Here you find 18 point defects in crystals that contain copper. For each of them, the substitution energy and density of states near the Fermi level were calculated with PBEsol in the unnamed plane-wave code, and the table shows the results.

| crystal | crystal structure | defect | substitution energy (eV) | DOS within 0.4 eV of the Fermi level (states/eV per atom) |
|---|---|---|---|---|
| La2CuO4 | I4/mmm | Cl-doped, cell of 35 atoms | 1.54 | 0.106 |
| CuAsS | Pnma | Pb-doped, cell of 48 atoms | 0.19 | 0.158 |
| AlCu | C2/m | Cd-doped, cell of 30 atoms | 0.54 | 0.200 |
| Cu3Sn | P6_3/mmc | In-doped, cell of 24 atoms | 0.08 | 0.271 |
| Cu2GeSe2S | Imm2 | Sb-doped, cell of 30 atoms | 0.43 | 0.279 |
| BaCu4As2 | R-3m | S-doped, cell of 28 atoms | −0.37 | 0.282 |
| In2CuAu3 | P4mm | Hg-doped, cell of 24 atoms | 0.52 | 0.300 |
| Cu3Au | Cu3Au type | Zn-doped, cell of 32 atoms | 0.03 | 0.308 |
| Al5FeCu4 | P4/mmm | Ni-doped, cell of 40 atoms | −0.31 | 0.313 |
| CoCuSi2 | Pmc2_1 | Pd-doped, cell of 32 atoms | 0.45 | 0.315 |
| Al7Cu | P2/m | Ga-doped, cell of 32 atoms | 0.05 | 0.386 |
| Cu3BiSe4 | I-42m | W-doped, cell of 32 atoms | 0.79 | 0.498 |
| CuRh2Si | Heusler | Ru-doped, cell of 32 atoms | 0.72 | 0.547 |
| Cu2PS4 | I-42m | Se-doped, cell of 56 atoms | 2.34 | 0.643 |
| ScInCu | P6_3/mmc | Y-doped, cell of 36 atoms | 0.03 | 0.696 |
| V3Cu2 | I4/mmm | Ni-doped, cell of 25 atoms | −0.46 | 0.794 |
| ZrTiCu2 | Cm | Li-doped, cell of 24 atoms | 1.04 | 1.077 |
| Th8Cd3Cu | P422 | Al-doped, cell of 24 atoms | −0.51 | 1.179 |

The substitution energy ranges from −0.51 eV for Al-doped Th8Cd3Cu to 2.34 eV for Se-doped Cu2PS4. No clear connection between the substitution energy and the density of states near the Fermi level can be seen in this table. The defect energies are for neutral defects, with atoms exchanged with the pure elements.